In the following table you will find 13 point defects in crystals that contain strontium together with their defect formation energy, maximum gap near the Fermi level and outward shift of the neighbours. All of these numbers were calculated with PBEsol in VASP.

| crystal | crystal structure | defect | defect formation energy (eV) | max. gap near the Fermi level (eV) | mean outward shift of neighbours (Å) |
|---|---|---|---|---|---|
| BaSrGa4Te8 | C2 | Te vacancy (site 2 of 4), cell of 27 atoms | 1.773 | 0.364 | −0.28 |
| Sr3GaN3 | P6_3/m | Sr vacancy, cell of 27 atoms | 5.205 | 0.409 | 0.09 |
| SrZn2P2 | P-3m1 | Sr vacancy, cell of 29 atoms | 4.378 | 0.737 | 0.01 |
| SrAu2O4 | I4_1/a | Sr vacancy, cell of 27 atoms | 9.124 | 1.398 | 0.10 |
| BaSrTi2O6 | P4mm | Ti vacancy (site 1 of 2), cell of 29 atoms | 14.889 | 1.671 | 0.13 |
| BaSrTiO4 | I4mm | Ba-on-Sr antisite, cell of 35 atoms | 0.309 | 1.882 | 0.05 |
| SrTiO3 | I4/mcm | Sr vacancy, cell of 39 atoms | 8.751 | 1.922 | 0.08 |
| Sr2TaGaO6 | I4/m | O vacancy (6-fold site), cell of 29 atoms | 5.776 | 2.170 | −0.23 |
| SrHBr | P4/nmm | Br vacancy, cell of 23 atoms | 4.028 | 2.449 | 0.00 |
| Ba5SrO6 | C2/m | Ba vacancy (site 1 of 3), cell of 23 atoms | 6.641 | 2.627 | 0.25 |
| Ba2SrWO6 | R-3 | Ba vacancy, cell of 29 atoms | 8.575 | 3.060 | 0.17 |
| BaSrZrHfO6 | P4/mmm | Sr vacancy (site 1 of 2), cell of 39 atoms | 8.560 | 3.497 | 0.11 |
| BaSr2Hf3O9 | P4/mmm | Ba-on-Sr antisite, cell of 30 atoms | −0.048 | 3.587 | 0.02 |

On the whole, the outward shift of the neighbours is larger where the defect formation energy is higher, though not in every case. Compare the Sr vacancy in SrAu2O4 with the Ba vacancy in Ba5SrO6. Although the Sr vacancy in SrAu2O4 has the higher defect formation energy, 9.124 eV against 6.641 eV, its outward shift of the neighbours of 0.10 Å is smaller than that of the Ba vacancy in Ba5SrO6, 0.25 Å. The same kind of exception occurs with the O vacancy in Sr2TaGaO6 and the Ba-on-Sr antisite in BaSrTiO4. Although the O vacancy in Sr2TaGaO6 has a higher defect formation energy (5.776 eV, versus 0.309 eV for the Ba-on-Sr antisite in BaSrTiO4), its outward shift of the neighbours is smaller, namely −0.23 Å versus 0.05 Å.